We calculated the electron affinity and ionisation energy of 8 sheets that contain selenium using HSE06 as implemented in VASP 6.6.1, and the results are collected in the following table. Structural relaxation preceded these calculations and was done with LDA.

| crystal | electron affinity (eV) | ionisation energy (eV) |
|---|---|---|
| Ge4Se3S | 3.05 | 4.452 |
| MnSnP2Se4S2 | 3.73 | 5.559 |
| ZrPtSe4 | 4.59 | 5.218 |
| ZrHfSe4 | 4.91 | 5.890 |
| SnSe2 | 4.95 | 6.449 |
| ZrSeS | 4.96 | 6.293 |
| Zr2Se3S | 5.03 | 6.088 |
| HfSnSe2S2 | 6.11 | 6.217 |

The ionisation energy and the electron affinity tend to increase together, so that crystals whose ionisation energy is higher mostly show a larger electron affinity. Not all pairs follow the trend. For SnSe2, the ionisation energy is higher than for Zr2Se3S (6.449 eV against 6.088 eV), while the electron affinity of SnSe2 (4.95 eV) is smaller than that of Zr2Se3S (5.03 eV). Among the crystals in the table, HfSnSe2S2 has the largest electron affinity (6.11 eV), whereas Ge4Se3S has the smallest (3.05 eV).